For 6 films that contain aluminium, the ionisation energy, band gap, mean nearest-neighbour distance and surface energy were calculated with PBEsol. The calculations were done in GPAW. The table shows the results.

| crystal | crystal structure | film | ionisation energy (eV) | band gap (eV) | mean nearest-neighbour distance (Å) | surface energy (J/m²) |
|---|---|---|---|---|---|---|
| Al3BiAs2(100) | I-4m2 | 8.3 Å | 4.618 | 0.388 | 2.498 | 0.619 |
| AlIn2As3(010) | Imm2 | 18.9 Å | 4.970 | 0.744 | 2.518 | 0.572 |
| AlInBiP(11-20) | R3m | 4.3 Å | 5.039 | 1.446 | 2.463 | 0.429 |
| AlGaInAs3(010) | Imm2 | 4.1 Å | 5.240 | 1.352 | 2.445 | 0.561 |
| AlGa3In2As6(10-10) | P31m | 18.4 Å | 4.884 | 0.708 | 2.478 | 0.540 |
| AlIn2P3(100) | I-4m2 | 4.1 Å | 5.510 | 1.736 | 2.400 | 0.652 |

Most crystals with a larger band gap also show a higher ionisation energy. This does not have to hold for every pair. The trend does not hold for AlInBiP(11-20) and AlGaInAs3(010). AlInBiP(11-20) has a band gap of 1.446 eV, while AlGaInAs3(010) has 1.352 eV. However, AlInBiP(11-20) has an ionisation energy of 5.039 eV, which is lower than the 5.240 eV of AlGaInAs3(010). Among these crystals, the band gap is largest for AlIn2P3(100), with 1.736 eV. It is smallest for Al3BiAs2(100), with 0.388 eV.